# Computed Young's modulus, c-axis Drude plasma energy and product of resistivity and mean free path across crystals of three elements

Table of Young's modulus, c-axis Drude plasma energy and product of resistivity and mean free path, calculated with PBEsol in the unnamed code, covering 12 crystals of three elements.

```
crystal           Young's modulus (GPa)  c-axis Drude plasma energy (eV)  resistivity × mean free path (×10⁻¹⁶ Ω m²)
AuPd2Sn (P3m1)                     44.1                              4.9                                       11.49
Al2CuAu (P3m1)                     72.5                              6.7                                       10.65
Nb2AlN (R-3m)                      91.7                              2.1                                       14.13
Sc2GeS (R-3m)                     108.9                              2.4                                       26.17
TiAl4Cu (I4/mmm)                  112.4                              4.9                                       10.77
NiCu2Ag (P4/mmm)                  147.7                              6.2                                        8.98
WSiC2 (P-4m2)                     197.7                              5.3                                        7.46
AlWN2 (P3m1)                      272.5                              3.9                                       11.83
Hf2CO (R-3m)                      308.8                              3.8                                       12.21
AlIr2W (P4/mmm)                   438.8                              5.8                                       13.58
Ta2VN3 (P-62m)                    470.8                              3.0                                       25.14
TiNb2C3 (P-3m1)                   518.4                              6.3                                        9.02
```

Range of Young's modulus: from 44.1 GPa for AuPd2Sn up to 518.4 GPa for TiNb2C3. The Young's modulus does not follow the c-axis Drude plasma energy in any obvious way across these crystals. Similar c-axis Drude plasma energy, different Young's modulus: NiCu2Ag has 6.2 eV and 147.7 GPa, TiNb2C3 has 6.3 eV and 518.4 GPa.